This table collects rMS-RPBEl results for the band gap, volume per atom and density of 8 crystals that contain sulfur. I performed the calculations with VASP.

\begin{tabular}{lrrrr}
\hline
crystal & structure & band gap (eV) & volume per atom (Å³) & density (g/cm³) \\
\hline
MgZnS2 & P3m1 & 2.808 & 21.81 & 2.927 \\
LiAgB2S4 & I-4 & 2.350 & 15.75 & 3.487 \\
AlAgS2 & I-42d & 2.302 & 21.69 & 3.808 \\
Au2S & Pn-3m & 2.242 & 24.68 & 9.554 \\
Zr2HfTiS6O2 & C2 & 1.022 & 22.96 & 3.817 \\
TiS2 & Pca2\_1 & 0.551 & 17.67 & 3.507 \\
Zr2HfTiS8 & C222 & 0.508 & 23.87 & 3.857 \\
Cu3AsS4 & P-43m & 0.000 & 18.61 & 4.393 \\
\hline
\end{tabular}

MgZnS2 shows the largest band gap in the table, 2.808 eV, while Cu3AsS4 shows the smallest, 0.000 eV. I observe a tendency for the band gap to decrease as the density increases, with some exceptions. An exception: Au2S has a higher density than TiS2 (9.554 g/cm³ against 3.507 g/cm³), yet its band gap of 2.242 eV is larger than the 0.551 eV of TiS2.